### Crystals of space group P4/mmm that contain oxygen, calculated elastic constant C12 and Debye temperature

Calculated values (MACE-MPA-0+D3(BJ), MACE 0.3.16) of the elastic constant C12 and Debye temperature are tabulated for 11 crystals of space group P4/mmm that contain oxygen. Mean atomic masses are taken from the formulas, not from the calculations.

```json
[
  {"crystal": "Sr6SnPbO2", "C12 (GPa)": 26, "elastic Debye temperature (K)": 291.07, "mean atomic mass (u)": 88},
  {"crystal": "BaSrZrSnO6", "C12 (GPa)": 78, "elastic Debye temperature (K)": 513.18, "mean atomic mass (u)": 53},
  {"crystal": "NaLaHf2O6", "C12 (GPa)": 81, "elastic Debye temperature (K)": 455.53, "mean atomic mass (u)": 61},
  {"crystal": "SrCaHf2O6", "C12 (GPa)": 82, "elastic Debye temperature (K)": 497.83, "mean atomic mass (u)": 58},
  {"crystal": "Ba2HfTiO6", "C12 (GPa)": 97, "elastic Debye temperature (K)": 525.41, "mean atomic mass (u)": 60},
  {"crystal": "Ba2YTaO6", "C12 (GPa)": 100, "elastic Debye temperature (K)": 453.88, "mean atomic mass (u)": 64},
  {"crystal": "Yb2SO", "C12 (GPa)": 103, "elastic Debye temperature (K)": 286.84, "mean atomic mass (u)": 99},
  {"crystal": "Sr2HfTiO6", "C12 (GPa)": 121, "elastic Debye temperature (K)": 573.53, "mean atomic mass (u)": 50},
  {"crystal": "HfTiPb2O6", "C12 (GPa)": 129, "elastic Debye temperature (K)": 436.14, "mean atomic mass (u)": 74},
  {"crystal": "BaHfAl2O6", "C12 (GPa)": 174, "elastic Debye temperature (K)": 547.72, "mean atomic mass (u)": 47},
  {"crystal": "Ce3ZrO8", "C12 (GPa)": 207, "elastic Debye temperature (K)": 457.21, "mean atomic mass (u)": 53}
]
```

Debye temperature: maximum for Sr2HfTiO6 (573.53 K), minimum for Yb2SO (286.84 K). Where the mean atomic mass is higher, the Debye temperature is mostly lower.

Against the tendency, the Debye temperature of Ba2HfTiO6 is higher than that of Ce3ZrO8 (525.41 K against 457.21 K), although Ba2HfTiO6 has the higher mean atomic mass (60 u against 53 u). The 6 crystals that contain hafnium have a mean Debye temperature of 506.03 K, the others one of 400.44 K.